We calculated the band gaps of 12 crystals that contain carbon with PBE, using GPAW with local orbitals, and the results are collected in the following table. All structures used here were relaxed beforehand with r2SCAN. The mean atomic mass was obtained from the formula and not from the calculations.

```
crystal    structure  mean atomic mass (u)  band gap (eV)
HfNbAlC        P-6m2                 77.60           0.00
HfNbAlC        P-3m1                 77.60           0.00
Ge2C            P3m1                 52.42           0.00
GeC      zinc blende                 42.32           1.67
GeC         wurtzite                 42.32           2.44
GeC               Pm                 42.32           0.00
GeC          WC type                 42.32           0.00
SrC2          I4/mmm                 37.21           1.71
CaC2          I4/mmm                 21.37           1.38
SiC           P6_3mc                 20.05           2.28
Si2CO6          C222                 18.24           6.25
MgC2          I4/mmm                 16.11           1.80
```

As a rule, though not without exceptions, crystals whose band gap is larger have a lower mean atomic mass. One departure from the trend involves GeC (wurtzite) and CaC2: GeC (wurtzite) has the larger band gap of the two (2.44 eV versus 1.38 eV) but the higher mean atomic mass (42.32 u versus 21.37 u). Down the group, the band gap does not change monotonically: MgC2 1.80 eV, CaC2 1.38 eV, SrC2 1.71 eV.